# Calculated distance to the site's neighbours and change in volume per atom for point defects in crystals that contain molybdenum

For 7 point defects in crystals that contain molybdenum, we calculated the distance to the site's neighbours and change in volume per atom with PET-OMAD-S, running UPET. Here is what came out.

| crystal | crystal structure | defect | mean distance to neighbours (Å) | change in volume (%) |
|---|---|---|---|---|
| W7Mo | P-4m2 | 3.57% Zr | 2.95 | 0.806 |
| Al5CuWMo | P4/mmm | Zn-doped, cell of 32 atoms | 2.78 | −0.231 |
| WMo2 | CdI2 type | 25% Cr | 2.68 | −2.184 |
| MoP | WC type | Te-doped, cell of 36 atoms | 2.59 | 2.375 |
| Mo3PC2 | R32 | Se-doped, cell of 24 atoms | 2.44 | 3.962 |
| Ta3Mo3N4 | P4mm | 5% O | 2.22 | 0.050 |
| TiMoN2 | P-3m1 | O-doped, cell of 36 atoms | 2.18 | 0.074 |

Across these crystals, the distance to the site's neighbours does not follow the change in volume per atom in any obvious direction. Of the crystals in the table, W7Mo with 3.57% Zr has the largest distance to the site's neighbours, at 2.95 Å, and O-doped TiMoN2 the smallest, at 2.18 Å.